The table lists the minimum optical phonon frequency, density and maximum zone-centre phonon frequency without LO shift of 9 crystals that contain arsenic, calculated with PET-OMAD-S+D3(BJ) in UPET.

<table>
<tr><th>crystal</th><th>structure</th><th>min. optical phonon at Γ (cm⁻¹)</th><th>density (g/cm³)</th><th>max. phonon at Γ, no LO shift (cm⁻¹)</th></tr>
<tr><td>InB4As2N3</td><td>Cm</td><td>-110.5</td><td>4.40</td><td>1323</td></tr>
<tr><td>SrPbAsI</td><td>Pmm2</td><td>-46.1</td><td>4.78</td><td>188</td></tr>
<tr><td>AlGaInAs3</td><td>Cm</td><td>52.6</td><td>5.09</td><td>355</td></tr>
<tr><td>In3AsP2</td><td>Imm2</td><td>55.0</td><td>5.22</td><td>339</td></tr>
<tr><td>Ga2AsP</td><td>R3m</td><td>59.1</td><td>4.91</td><td>359</td></tr>
<tr><td>Al3InAs2N2</td><td>C2</td><td>98.0</td><td>4.78</td><td>656</td></tr>
<tr><td>GaBAs2</td><td>P-4m2</td><td>102.0</td><td>5.52</td><td>613</td></tr>
<tr><td>Ir2SbAsS2</td><td>P2_1</td><td>108.3</td><td>10.68</td><td>394</td></tr>
<tr><td>ZrRhAs</td><td>half-Heusler</td><td>198.1</td><td>8.36</td><td>233</td></tr>
</table>

The density is highest for Ir2SbAsS2 and lowest for InB4As2N3, at 10.68 g/cm³ and 4.40 g/cm³ respectively. A higher density mostly goes with a higher minimum optical phonon frequency in these crystals. Counter to this, AlGaInAs3 combines a higher density than Al3InAs2N2 (5.09 g/cm³ against 4.78 g/cm³) with a lower minimum optical phonon frequency (52.6 cm⁻¹ against 98.0 cm⁻¹). The 4 crystals that contain indium have a mean density of 4.87 g/cm³, the remaining ones 6.85 g/cm³. A negative value in the phonon table stands for an imaginary frequency. The presence of an imaginary frequency means the structure is not stable as given. Whether each of these crystals can actually be made is not determined by such calculations, and some are known only on paper.